Computed change in volume per atom and distance to the site's neighbours for point defects in crystals that contain cobalt

Calculations with MACE-MPA-0, carried out in MACE, provided the change in volume per atom and distance to the site's neighbours of the 15 point defects in crystals that contain cobalt given in the table.

| crystal | crystal structure | defect | change in volume (%) | mean distance to neighbours (Å) |
|---|---|---|---|---|
| LiCo2 | P6_3/mmc | 4.17% Ni | 0.25 | 2.40 |
| Fe3CoNi3Pt5 | P2/m | 8.33% Al | 0.07 | 2.67 |
| NbCoCu | Imma | 25% Mn | -0.56 | 2.84 |
| CoCO3 | R-3c | Ni-doped, cell of 40 atoms | -1.00 | 2.10 |
| Co3Cu3Pt2 | P-4m2 | 25% Ir | -0.79 | 2.61 |
| CoPtO2 | R-3m | 14.3% Fe, −2.25% biaxial strain in the (0001) plane | 0.23 | 1.99 |
| CoNiPt2 | Pmmm | 25% Al | 0.94 | 2.69 |
| CoCuSn2 | P-3m1 | 25% Zn | 3.91 | 2.72 |
| Al2CoNi3 | P4mm | Si-doped, cell of 24 atoms | -1.06 | 2.36 |
| ThCoSn | P-62m | Ga-doped, cell of 27 atoms | -1.13 | 3.03 |
| NbAl2Co | P4/mmm | 12.5% Hf | 0.86 | 2.77 |
| InFe2Co4Sb | R-3m | Hg-doped, cell of 32 atoms | 0.23 | 2.77 |
| Y2CoRu3 | R-3m | 25% Hf | -2.65 | 3.09 |
| CoCu2Pt3 | P3m1 | 8.33% Ir | -0.28 | 2.72 |
| Co3NiSi8 | C2/m | Ga-doped, cell of 36 atoms | 0.57 | 2.41 |

When the crystals are compared by change in volume per atom, no consistent trend in the distance to the site's neighbours is observed. The distance to the site's neighbours is largest for Y2CoRu3 with 25% Hf (3.09 Å) and smallest for CoPtO2 with 14.3% Fe (1.99 Å).